All values in the table were calculated with GFN1-xTB using tblite. They cover the gap between filled and empty levels, change in volume per atom and distance to the site's neighbours of 7 carbon-doped crystals that contain germanium.

```
crystal   crystal structure                                                              defect  gap between filled and empty levels (eV)  change in volume (%)  mean distance to neighbours (Å)
Si3Ge                  Cmcm  C-doped, +2.4% biaxial strain in the (010) plane, cell of 32 atoms                                      0.08                 -2.92                            2.063
SiGe3                  P3m1                                           C-doped, cell of 32 atoms                                      0.00                 -2.95                            2.213
SiGe7                  Amm2                                           C-doped, cell of 32 atoms                                      0.00                 -3.63                            2.151
Ge                  diamond                                           C-doped, cell of 32 atoms                                      0.00                 -3.65                            2.170
Si2Ge                 P-3m1                                           C-doped, cell of 24 atoms                                      0.23                 -4.93                            2.125
SiGe                   P2/m                                           C-doped, cell of 24 atoms                                      0.00                 -4.95                            2.130
Si4Ge5Sn                 Cm                                           C-doped, cell of 30 atoms                                      0.34                 -4.96                            2.073
```

Across the table, the distance to the site's neighbours largely falls as the gap between filled and empty levels rises. Compare C-doped Si2Ge and C-doped Si3Ge: gap between filled and empty levels 0.23 eV and 0.08 eV, distance to the site's neighbours 2.125 Å and 2.063 Å. Despite the larger gap between filled and empty levels, C-doped Si2Ge has the larger distance to the site's neighbours.